Shear modulus, mean nearest-neighbour distance and minimum optical phonon frequency across crystals of space group C2/m

The table lists shear modulus, mean nearest-neighbour distance and minimum optical phonon frequency for 10 crystals of space group C2/m, calculated with MACE-MPA-0 in MACE.

| crystal | shear modulus (GPa) | mean nearest-neighbour distance (Å) | min. optical phonon at Γ (cm⁻¹) |
|---|---|---|---|
| Cr3W4 | 124.3 | 2.61 | 127.96 |
| TaNb3C4 | 188.2 | 2.24 | 103.61 |
| TiInN2 | 75.0 | 2.15 | 88.69 |
| NbVGa6 | 73.5 | 2.64 | 85.23 |
| Ti3Al2Co2 | 36.4 | 2.51 | 80.32 |
| Sc4CoIr7 | 77.0 | 2.68 | 37.42 |
| YTaO4 | 40.1 | 1.99 | 33.21 |
| Cr2FeAuO4 | 44.6 | 2.01 | 26.29 |
| LiAg3I4 | 9.2 | 3.04 | 16.90 |
| LaNbSn2O6 | 37.6 | 2.11 | -84.80 |

Shear modulus is highest for TaNb3C4, at 188.2 GPa, and lowest for LiAg3I4, at 9.2 GPa. In most pairs of crystals, the one with the higher minimum optical phonon frequency also has the higher shear modulus. Ti3Al2Co2 and Cr2FeAuO4 break the pattern. Minimum optical phonon frequency: 80.32 cm⁻¹ for Ti3Al2Co2, 26.29 cm⁻¹ for Cr2FeAuO4. Shear modulus: 36.4 GPa for Ti3Al2Co2, 44.6 GPa for Cr2FeAuO4, so the shear modulus of Ti3Al2Co2 is lower. Read a negative number in the phonon table as an imaginary frequency. A mode of this kind shows that the structure is not stable in this arrangement.